All maximum gap near the Fermi level and maximum atomic spin moment values in the following table come from r2SCAN calculations in VASP. The table covers 9 point defects in crystals that contain nitrogen. The crystal structures come from an earlier relaxation with PBEsol.

```
crystal,crystal structure,defect,max. gap near the Fermi level (eV),max. spin moment of an atom (μB)
Si2GeN4,Cc,"Si vacancy (site 1 of 2), cell of 27 atoms",2.4,0.53
NiCN2,Cmcm,"C-on-Ni antisite, cell of 32 atoms",0.3,1.50
Ge3N4,P31c,"Ge vacancy (site 2 of 2), cell of 27 atoms",1.2,0.69
Mg2SiGeN4,Pc,"Bi-doped, cell of 32 atoms",1.6,0.22
MgSiN2,Pna2_1,25% Al,4.3,0.13
Al2GaN3,P6_3mc,"N vacancy (next to 3 Al and 1 Ga), cell of 47 atoms",2.5,0.10
Zr3Si3N8,R3,"Zr vacancy, cell of 27 atoms",1.4,0.52
Si3Ge3N8,Pm,6.25% Se,1.8,0.25
Al3InN4,P3m1,"Ti-doped, cell of 32 atoms",2.4,0.26
```

As a rule, where the maximum atomic spin moment is larger, the maximum gap near the Fermi level is smaller. Compare the Si vacancy in Si2GeN4 with Bi-doped Mg2SiGeN4: with maximum atomic spin moment values of 0.53 μB and 0.22 μB, the maximum atomic spin moment of the Si vacancy in Si2GeN4 is larger. Its maximum gap near the Fermi level, however, is larger, at 2.4 eV against 1.6 eV. No crystal in the table has a maximum gap near the Fermi level above that of MgSiN2 with 25% Al (4.3 eV) or below that of the C-on-Ni antisite in NiCN2 (0.3 eV).